**Minimum direct gaps for a set of crystals that contain aluminium**

The minimum direct gaps given here for 11 crystals that contain aluminium are calculated values, obtained with HSE06@PBE in GPAW 26.7.0. The structures used had been relaxed beforehand with PBEsol. The mean atomic mass listed in the table is obtained from the formula alone.

```
crystal      structure  minimum direct gap (eV)  mean atomic mass (u)
AlPO4              I-4                    7.561                 20.33
TaAlO4         P-42_1m                    5.654                 45.32
Li3AlH6            R-3                    4.936                  5.38
Al2MoO6          P-31m                    3.926                 27.32
YAl4Ga3N8           Pm                    3.873                 32.38
AlGa5As3P3        Pmm2                    2.084                 57.77
NaAlTe2         I4/mcm                    1.937                 76.29
Al5In3Sb8           Cm                    1.423                 90.84
Al2GaIn2As5         Cm                    1.295                 72.79
Y2AlGaAs4           Cm                    1.277                 71.78
AlIn2Sb3            Cm                    0.884                103.65
```

- As a rule, crystals whose minimum direct gap is larger have a lower mean atomic mass.
- The tendency is not followed by TaAlO4 and Al2MoO6. Although the minimum direct gap of TaAlO4 is larger (5.654 eV against 3.926 eV), its mean atomic mass is higher than that of Al2MoO6 (45.32 u against 27.32 u).
- Among the crystals listed, AlPO4 has the largest minimum direct gap, at 7.561 eV, and AlIn2Sb3 the smallest, at 0.884 eV.
- The mean minimum direct gap is 5.714 eV among the 3 crystals that contain oxygen and 2.214 eV among the others.